### Computed distance to the site's neighbours and change in volume per atom for point defects in crystals that contain selenium

The following table gives distance to the site's neighbours and change in volume per atom for 14 point defects in crystals that contain selenium. The values were obtained from rVV10 calculations performed with the unnamed plane-wave code.

```
crystal    crystal structure                      defect  mean distance to neighbours (Å)  change in volume (%)
W2Te3Se                 P3m1                    16.7% As                             2.56                 -3.48
HfSe2              CdI2 type                    11.1% Ru                             2.62                 -2.67
Sn2SeS                Pmn2_1                    6.25% Al                             2.53                 -1.79
HgSe                  P3_221  Ge-doped, cell of 24 atoms                             2.73                 -1.66
Sb2TeSe2                 R3m   P-doped, cell of 35 atoms                             2.93                 -1.12
Sb2Te2Se                R-3m  Hg-doped, cell of 35 atoms                             3.11                 -0.72
Mo2Te3Se                P3m1                    8.33% Sb                             2.82                 -0.69
InSe                P6_3/mmc  Zn-doped, cell of 32 atoms                             2.80                 -0.47
PtSe2              CdI2 type  Ir-doped, cell of 54 atoms                             2.54                 -0.36
WMoSe2S2                  Pm                      25% Re                             2.49                 -0.31
NbWSe2S2                  Pm                     12.5% P                             2.46                 -0.11
Hf2TeSeS2               P3m1   Y-doped, cell of 24 atoms                             2.77                  0.88
Pt3Se2S4               P-3m1                    8.33% Bi                             2.77                  2.70
WMoTe2Se2               P3m1                    16.7% Sb                             2.84                  3.04
```

The largest distance to the site's neighbours in the table belongs to Hg-doped Sb2Te2Se (3.11 Å). The smallest belongs to NbWSe2S2 with 12.5% P (2.46 Å). The change in volume per atom and the distance to the site's neighbours of these crystals do not appear to be related in any systematic way. For the 6 crystals that contain tellurium, the distance to the site's neighbours averages 2.84 Å. The remaining crystals average 2.62 Å.